This section looks at 16 point defects in crystals that contain silicon. For each of them, the change in volume per atom and distance to the site's neighbours were calculated with PET-OMat-S, using UPET 0.3.1.

| crystal | crystal structure | defect | change in volume (%) | mean distance to neighbours (Å) |
|---|---|---|---|---|
| SiC | P6_3mc | 4.17% Al | 0.83 | 2.000 |
| In2SiGeO7 | Cm | Sb-doped, cell of 44 atoms | 1.65 | 1.919 |
| Si5Ge3 | Pm | 10% As | 1.29 | 2.493 |
| WSi2 | I4/mmm | As-doped, cell of 27 atoms | 0.80 | 2.663 |
| YFe2Si2 | I4/mmm | Cu-doped, cell of 25 atoms | 0.37 | 2.359 |
| SiN2 | Pa-3 | Se-doped, cell of 24 atoms | 8.53 | 1.776 |
| CoNi2Si6 | P-3m1 | 4.17% In | 2.25 | 2.492 |
| Si5Ge6Sn | P3m1 | In-doped, cell of 48 atoms | -0.21 | 2.589 |
| Si6GeC5 | Pmm2 | 8.33% Ga | 1.34 | 2.006 |
| SiO2 | I-42d | 6.25% Fe | 0.53 | 1.851 |
| Pt2SiGe | Pm | 12.5% Al | 0.17 | 2.699 |
| Si3Ge5 | Cm | 8.33% P | 0.03 | 2.448 |
| TiPtSi | I-4m2 | 6.25% Ta, −0.8% biaxial strain in the (001) plane | 0.18 | 2.560 |
| Si5GeN8 | R-3m | In-doped, cell of 56 atoms | 1.85 | 2.132 |
| ZrTiSi2O8 | Pm | 12.5% N | 8.17 | 1.692 |
| ZrSiO4 | I4_1/a | Sb-doped, cell of 48 atoms | 2.00 | 1.896 |

In most cases, a crystal with a larger distance to the site's neighbours has a smaller change in volume per atom. CoNi2Si6 with 4.17% In and SiO2 with 6.25% Fe go against this tendency. CoNi2Si6 with 4.17% In has the larger distance to the site's neighbours of the two (2.492 Å against 1.851 Å), but its change in volume per atom (2.25 %) is larger than that of SiO2 with 6.25% Fe (0.53 %). For the crystals that contain oxygen, 4 in total, the mean distance to the site's neighbours is 1.839 Å. For the rest it is 2.351 Å.